The values in the table are computed ones: the lattice parameter a, elastic constant C11 and density of 6 crystals with the cubic Laves structure, from r2SCAN+SOC runs in the unnamed code. Unlike the other columns, the mean atomic mass needs no calculation. It follows from the formula.

| crystal | a (Å) | C11 (GPa) | mean atomic mass (u) | density (g/cm³) |
|---|---|---|---|---|
| HfW2 | 7.5840 | 347.73 | 182 | 16.6 |
| TaZn2 | 7.0380 | 316.54 | 104 | 11.9 |
| HfMo2 | 7.5432 | 294.40 | 123 | 11.5 |
| HfZn2 | 7.2786 | 213.56 | 103 | 10.7 |
| NbZn2 | 7.0697 | 292.93 | 75 | 8.4 |
| ZrZn2 | 7.3419 | 194.10 | 74 | 7.5 |

Sorted from the highest elastic constant C11 to the lowest elastic constant C11, the list starts with HfW2 at 347.73 GPa and ends with ZrZn2 at 194.10 GPa. If you compare two crystals from the table, the one with the higher density usually also has the higher elastic constant C11. The tendency does not hold for HfZn2 and NbZn2. The density of HfZn2 is higher, 10.7 g/cm³ compared with 8.4 g/cm³, but its elastic constant C11, 213.56 GPa, is lower than that of NbZn2, 292.93 GPa.